# Density of states near the Fermi level and maximum atomic spin moment for films with (110) faces

We calculated the density of states near the Fermi level and maximum atomic spin moment of 12 films with (110) faces with PBEsol, using FLEUR. The values are collected below. Before these calculations, all structures had been relaxed with PBE.

```
crystal,crystal structure,film,DOS within 0.2 eV of the Fermi level (states/eV per atom),max. spin moment of an atom (μB)
Nb3Mn2(110),–,"12 Å, Mn at the surface",1.226,3.48
FeNi(110),P4/mmm,3.6 Å,1.066,2.92
FeCo(110),CsCl type,10.0 Å,0.662,2.88
Fe2Ni(110),I4/mmm,8.8 Å,1.040,2.90
AlFe(110),CsCl type,8.2 Å,0.996,2.09
AlFe3(110),–,"8 Å, Fe at the surface",1.014,2.52
MnGa(110),P4/mmm,13.4 Å,0.630,3.24
FeCoPt2(110),Pmmm,4.4 Å,1.087,3.13
MnCo3(110),Pmmm,8.1 Å,1.425,3.53
Ni(110),–,"9 Å, Ni at the surface",1.922,0.79
ZrCrRu2(110),P4/mmm,8.9 Å,1.291,2.27
NiPt(110),P4/mmm,15.4 Å,1.579,0.83
```

Of all entries, MnCo3(110) reaches the largest maximum atomic spin moment with 3.53 μB, while Ni(110) stays at 0.79 μB, the smallest value listed. The density of states near the Fermi level varies without a clear pattern when the crystals are ordered by maximum atomic spin moment. The 3 crystals that contain manganese have a mean maximum atomic spin moment of 3.42 μB, the others one of 2.26 μB.